The following table gathers 10 crystals that contain cadmium. For each of them, the volume per atom, density and formation energy were obtained by calculation with LDA in CP2K.

| crystal | volume per atom (Å³) | density (g/cm³) | formation energy (eV/atom) |
|---|---|---|---|
| Cd3Sb2 (Pn-3m) | 29.613 | 6.51 | 0.185 |
| Ga2CdTe4 (I-4) | 30.768 | 5.88 | −0.343 |
| Cd4HgTe4S (Imm2) | 31.573 | 6.27 | −0.352 |
| Cd6Te3Se2S (C2/m) | 23.828 | 7.24 | −0.353 |
| CdHgS2 (P3m1) | 24.603 | 6.36 | −0.467 |
| Cd2TeS (Pmn2_1) | 28.577 | 5.59 | −0.498 |
| ZrCdS3 (R-3c) | 21.441 | 4.64 | −1.188 |
| CdGeH2O4 (Pm) | 8.620 | 6.05 | −1.556 |
| MgCdC2O6 (R-3) | 10.055 | 4.24 | −1.908 |
| Cs2CdPbF6 (R-3m) | 18.921 | 6.14 | −2.607 |

- The formation energy tends to follow the volume per atom. Crystals whose volume per atom is larger mostly show a higher formation energy, though not in every case.
- The tendency does not hold for Cd4HgTe4S and Cd3Sb2. Here the crystal with the larger volume per atom, Cd4HgTe4S (31.573 Å³ against 29.613 Å³), has the lower formation energy: −0.352 eV/atom against 0.185 eV/atom.
- Another departure concerns Cd2TeS and Cd6Te3Se2S. Although Cd2TeS has the larger volume per atom of the two, 28.577 Å³ as opposed to 23.828 Å³, it shows the lower formation energy: −0.498 eV/atom against −0.353 eV/atom for Cd6Te3Se2S.
- Of all the crystals in the table, Cd4HgTe4S has the largest volume per atom, 31.573 Å³, and CdGeH2O4 the smallest, 8.620 Å³.
- Averaged over the 4 crystals that contain tellurium, the volume per atom comes to 28.687 Å³, compared with 18.875 Å³ for the rest.

Calculations of this kind do not show whether all of these crystals can be made, and some of them exist only on paper.